### Computed Poisson's ratio, elastic constant C12, mean nearest-neighbour distance and elastic constant C33 across a set of crystals that contain barium

For each of 11 crystals that contain barium, the following table gives the Poisson's ratio, elastic constant C12, mean nearest-neighbour distance and elastic constant C33 as calculated with MACE-MPA-0 in MACE 0.3.16.

| crystal | structure | Poisson's ratio | C12 (GPa) | mean nearest-neighbour distance (Å) | C33 (GPa) |
|---|---|---|---|---|---|
| BaZrAl2O6 | P4/mmm | 0.24 | 154 | 2.02 | 298.6 |
| Ba3Bi2O6 | I4/mmm | 0.28 | 54 | 2.35 | 109.6 |
| Ba3CaAs2O | P4/mmm | 0.33 | 16 | 2.77 | 93.7 |
| Ba3Zr2TiO9 | P-3m1 | 0.26 | 95 | 2.23 | 265.5 |
| BaHfSO2 | P4/mmm | 0.26 | 108 | 2.38 | 135.0 |
| Ba3In2O6 | I4/mmm | 0.32 | 93 | 2.29 | 135.6 |
| Ba2NbFeO6 | P4/mmm | 0.26 | 92 | 2.18 | 187.1 |
| BaLi2MgAs2O8 | P-3 | 0.25 | 54 | 1.87 | 140.5 |
| Ba3CaN2O | P4/mmm | 0.30 | 25 | 2.54 | 101.5 |
| Ba2ScTaO6 | P4/mmm | 0.24 | 91 | 2.19 | 242.5 |
| Ba3Ru2O7 | I4/mmm | 0.32 | 80 | 2.23 | 186.9 |

The smallest mean nearest-neighbour distance is found for BaLi2MgAs2O8 (1.87 Å), the largest mean nearest-neighbour distance for Ba3CaAs2O (2.77 Å). In most cases, a larger mean nearest-neighbour distance goes together with a lower elastic constant C33. An exception is Ba3Zr2TiO9: its mean nearest-neighbour distance (2.23 Å) is larger than that of BaLi2MgAs2O8 (1.87 Å), yet its elastic constant C33, 265.5 GPa, is higher than that of BaLi2MgAs2O8 (140.5 GPa).